Worked example: density of states near the Fermi level, distance to the site's neighbours and change in volume per atom for point defects in crystals that contain nitrogen

The table lists 8 point defects in crystals that contain nitrogen together with their density of states near the Fermi level, distance to the site's neighbours and change in volume per atom. All values were calculated with HISS in the unnamed code.

| crystal | crystal structure | defect | DOS within 0.4 eV of the Fermi level (states/eV per atom) | mean distance to neighbours (Å) | change in volume (%) |
|---|---|---|---|---|---|
| Zr3InN2 | P6_3/mmc | S-doped, cell of 36 atoms | 0.321 | 2.47 | 2.19 |
| Ti2AlN | P6_3/mmc | 12.5% Si | 0.317 | 2.84 | -0.96 |
| WN | WC type | Sr-doped, cell of 36 atoms | 0.273 | 2.37 | 3.67 |
| TiN | rock salt | Pt-doped, cell of 54 atoms | 0.252 | 2.30 | 1.36 |
| HfN | rock salt | 3.7% Cd | 0.218 | 2.32 | 0.49 |
| TaMoN | P4/nmm | Nb-doped, cell of 24 atoms | 0.202 | 2.22 | 0.02 |
| YZrN2 | R-3m | Nb-doped, cell of 28 atoms | 0.164 | 2.33 | -0.83 |
| NbN | WC type | Cu-doped, cell of 36 atoms | 0.086 | 2.31 | -0.48 |

The highest density of states near the Fermi level in the table belongs to S-doped Zr3InN2, at 0.321 states/eV per atom. The lowest belongs to Cu-doped NbN, at 0.086 states/eV per atom. Next we compare the density of states near the Fermi level with the distance to the site's neighbours. Crystals with a higher density of states near the Fermi level mostly have a larger distance to the site's neighbours as well. An example against the trend is Pt-doped TiN compared with Nb-doped YZrN2. With 0.252 states/eV per atom against 0.164 states/eV per atom, Pt-doped TiN has the higher density of states near the Fermi level. Its distance to the site's neighbours, however, is smaller: 2.30 Å against 2.33 Å.